### Density and volume per atom for a set of crystals that contain bismuth

This table summarizes density and volume per atom of 9 crystals that contain bismuth, as computed at the r2SCAN level with VASP 6.6.1.

```
crystal,structure,density (g/cm³),volume per atom (Å³)
B2BiAs,R3m,7.4,17.1
InBi,P4/nmm,8.5,31.6
Al2BiN,P-4m2,6.3,18.3
RhBi,NiAs type,12.3,21.1
BBi,wurtzite,8.8,20.6
In4BiP3,I-42m,5.5,28.5
Ga3BiAs2,P3m1,6.1,25.7
Bi2Te,I4_1/amd,8.5,35.4
AlGaBi2,P-4m2,6.6,32.3
```

Across the set, density spans 5.5 g/cm³ (In4BiP3) to 12.3 g/cm³ (RhBi). No clear relation between density and volume per atom is apparent in this table. In terms of atomic quantities, density is the mean atomic mass divided by the volume per atom. Given in u and Å³, this ratio times 1.6605 is the density in g/cm³.